# Computed transverse speed of sound and density for crystals of three elements

The following table gives transverse speed of sound and density for 10 crystals of three elements. The values were obtained from MACE-MPA-0 calculations performed with MACE.

\begin{tabular}{lrrr}
\hline
crystal & structure & transverse speed of sound (km/s) & density (g/cm³) \\
\hline
In2CdS4 & I-4 & 2.025 & 4.136 \\
LaY3P4 & I4/mmm & 3.520 & 4.572 \\
Ga2In5As7 & R3m & 2.049 & 5.224 \\
Al6Cu5Ag & Pmmm & 2.042 & 5.821 \\
BaPd2P2 & I4/mmm & 2.191 & 7.087 \\
HfNiSi2 & P4/mmm & 2.563 & 8.645 \\
Ti2TaN3 & P-6m2 & 3.922 & 8.648 \\
FeNi2Pd & P4/mmm & 3.117 & 9.300 \\
CoPtSi2 & P2\_1 & 2.075 & 10.179 \\
Pt4SiGe & C2/m & 1.488 & 15.424 \\
\hline
\end{tabular}

Within this set, the transverse speed of sound shows no consistent dependence on the density. HfNiSi2 (density 8.645 g/cm³, transverse speed of sound 2.563 km/s) and Ti2TaN3 (density 8.648 g/cm³, transverse speed of sound 3.922 km/s) are nearly matched in the first property and distinct in the second. Of the crystals listed, 3 contain silicon. Their mean density is 11.416 g/cm³, while that of the others is 6.398 g/cm³. The density ranges from 4.136 g/cm³ for In2CdS4 to 15.424 g/cm³ for Pt4SiGe.